**Calculated surface energy and mean nearest-neighbour distance of films that contain barium**

The table below lists the surface energy and mean nearest-neighbour distance of 8 films that contain barium, all calculated with CHGNet 0.3.0 in the chgnet package.

```
crystal,crystal structure,film,surface energy (J/m²),mean nearest-neighbour distance (Å)
BaMoS3(10-10),P6_3/mmc,5.8 Å,0.13,2.62
Ba3P4(010),Fdd2,18.3 Å,0.16,2.63
BaCaF4(11-20),R-3m,6.3 Å,0.40,2.39
BaFeCoAs2(100),I-4m2,7.7 Å,0.47,2.53
BaPtSi(001),P2_13,6.6 Å,0.48,2.60
BaFe2As2(101),I4/mmm,11.4 Å,0.54,2.50
BaCo2As2(101),I4/mmm,11.4 Å,0.59,2.50
BaLaGaO4(100),I4mm,9.9 Å,0.67,2.12
```

Of all the entries, Ba3P4(010) has the largest mean nearest-neighbour distance, at 2.63 Å, and BaLaGaO4(100) has the smallest, at 2.12 Å. There is a rough trend in the table: a larger mean nearest-neighbour distance mostly comes with a lower surface energy. For BaPtSi(001) and BaCaF4(11-20) the rule breaks down. The mean nearest-neighbour distance is 2.60 Å for BaPtSi(001) and 2.39 Å for BaCaF4(11-20), while the surface energy is 0.48 J/m² for BaPtSi(001) and 0.40 J/m² for BaCaF4(11-20), so the surface energy of BaPtSi(001) is higher. Although BaMoS3(10-10) and BaPtSi(001) are close in mean nearest-neighbour distance (2.62 Å and 2.60 Å), they are well apart in surface energy (0.13 J/m² and 0.48 J/m²).